For 7 crystals of space group I4/mmm that contain oxygen, the table reports the densities, computed at the PBE level in SIESTA. The column of mean atomic mass is computed from composition, not from the calculations.

| crystal | density (g/cm³) | mean atomic mass (u) |
|---|---|---|
| KNa5Au2O2 | 4.55 | 58.0 |
| Sr2RhO4 | 5.75 | 48.9 |
| Ca2ZnCl2O2 | 3.48 | 35.5 |
| Mg2InPO2 | 4.11 | 37.7 |
| Sr2HfO4 | 6.37 | 59.7 |
| VO2 | 1.93 | 27.6 |
| Mg4Sb2O | 4.22 | 51.0 |

- Values of the density lie between 1.93 g/cm³, for VO2, and 6.37 g/cm³, for Sr2HfO4.
- A higher mean atomic mass goes, for most of the crystals, with a higher density.
- KNa5Au2O2 and Sr2RhO4 run against the tendency: with a mean atomic mass of 58.0 u against 48.9 u, KNa5Au2O2 has the higher mean atomic mass, whereas its density, 4.55 g/cm³ against 5.75 g/cm³, is lower.
- Although its atoms are heavier, KNa5Au2O2 is the less dense of the two, because they take up more room: 21.17 Å³ per atom against 14.11 Å³ for Sr2RhO4.

As is usual for PBE, the volumes here are expected to be slightly larger than measured, and the densities slightly lower. Users should be aware that some crystals in this set exist only on paper, and that calculations of this kind do not show whether every crystal can be made.